# Electron affinity, ionisation energy and band gap across films that contain sulfur

Using r2SCAN as implemented in VASP, we obtain the electron affinity, ionisation energy and band gap of 15 films that contain sulfur, shown in the table. Before these calculations, the crystal structures are relaxed with PBE.

```
crystal           crystal structure                    film  electron affinity (eV)  ionisation energy (eV)  band gap (eV)
Cd5Te3S2(110)                     –  12 Å, S at the surface                     4.5                    5.65          1.192
SiS2(110)                         –  10 Å, S at the surface                     4.3                    7.04          2.774
Sn2SeS(100)                  Pmn2_1                   8.2 Å                     4.1                    5.27          1.175
MgBe2Pb2S5(100)                C2/m                  12.9 Å                     4.5                    5.59          1.116
PbS(10-10)                   P6_3mc                  10.7 Å                     4.0                    5.12          1.107
BiSI(010)                      Pnma                   4.2 Å                     4.4                    6.61          2.213
ZnS(110)                zinc blende                   9.6 Å                     3.5                    6.34          2.848
CrAuS2(11-20)                  R-3m                   7.1 Å                     5.0                    5.65          0.667
CuInS2(110)                   I-42d                   3.9 Å                     3.9                    5.55          1.616
AuPS4(100)                      I-4                   9.8 Å                     5.3                    6.14          0.805
CrAgS2(11-20)                   R3m                   7.1 Å                     4.9                    5.40          0.499
Cd2HgSeS2(11-20)               P3m1                   8.5 Å                     4.5                    6.01          1.500
ScTlS2(11-20)              P6_3/mmc                   3.8 Å                     3.1                    6.06          2.987
Cd5Te4S(11-20)                  R3m                   6.9 Å                     3.8                    5.64          1.835
Mg4ZnS5(100)                   C2/m                   5.3 Å                     3.4                    5.26          1.876
```

Of all crystals listed, ScTlS2(11-20) shows the largest band gap, at 2.987 eV, while CrAgS2(11-20) shows the smallest, at 0.499 eV. In most cases, the crystal with the larger band gap has the smaller electron affinity. The tendency does not hold for Cd2HgSeS2(11-20) and PbS(10-10). With a band gap of 1.500 eV, Cd2HgSeS2(11-20) exceeds PbS(10-10) (1.107 eV) in this respect, but its electron affinity of 4.5 eV is larger than that of PbS(10-10), which is 4.0 eV.